For 13 crystals that contain barium, the minimum direct gap, density and mean nearest-neighbour distance were calculated with r2SCAN, using the unnamed code, and the results are collected in the following table. The column of mean atomic mass is obtained from the formula of each crystal rather than from the calculations.

| crystal | structure | minimum direct gap (eV) | density (g/cm³) | mean atomic mass (u) | mean nearest-neighbour distance (Å) |
|---|---|---|---|---|---|
| Ba2SrHf3O9 | Cmmm | 4.4 | 8.02 | 69.45 | 2.244 |
| BaO2 | Pnma | 4.1 | 5.63 | 56.44 | 1.813 |
| Ba2ZrHfO6 | Fm-3m | 3.9 | 7.22 | 64.04 | 2.264 |
| BaSrZr2O6 | Fm-3m | 3.8 | 5.73 | 50.34 | 2.262 |
| Ba2ZrO4 | I4/mmm | 3.8 | 6.02 | 61.41 | 2.256 |
| BaSc2ZrO6 | R32 | 3.6 | 5.21 | 41.45 | 2.063 |
| BaSrZrTiO6 | Pmm2 | 3.2 | 5.60 | 46.00 | 2.113 |
| BaPb3O4 | I4mm | 2.6 | 7.99 | 102.87 | 2.339 |
| BaSe | rock salt | 2.6 | 4.89 | 108.15 | 3.324 |
| BaAgSeF | P4/nmm | 1.8 | 6.34 | 85.79 | 2.712 |
| Ba2H3S6N | P-62m | 0.9 | 3.06 | 40.34 | 1.777 |
| Ba2PdO3 | Immm | 0.8 | 6.78 | 71.51 | 2.257 |
| Ba2Na4SrCaBi4 | C2/m | 0.6 | 5.41 | 110.85 | 3.231 |

The table shows a broad tendency for the mean atomic mass to follow the mean nearest-neighbour distance: where the mean nearest-neighbour distance is larger, the mean atomic mass is usually higher too. BaSrZr2O6 departs from this trend. Its mean nearest-neighbour distance is larger than that of Ba2SrHf3O9 (2.262 Å against 2.244 Å), yet its mean atomic mass is lower (50.34 u against 69.45 u). The comparison of Ba2ZrHfO6 with Ba2PdO3 likewise departs from the trend. Here Ba2ZrHfO6 exhibits the larger mean nearest-neighbour distance (2.264 Å versus 2.257 Å), yet its mean atomic mass of 64.04 u is lower than the 71.51 u found for Ba2PdO3. Of the crystals listed, BaSe has the largest mean nearest-neighbour distance, at 3.324 Å, and Ba2H3S6N the smallest mean nearest-neighbour distance, at 1.777 Å.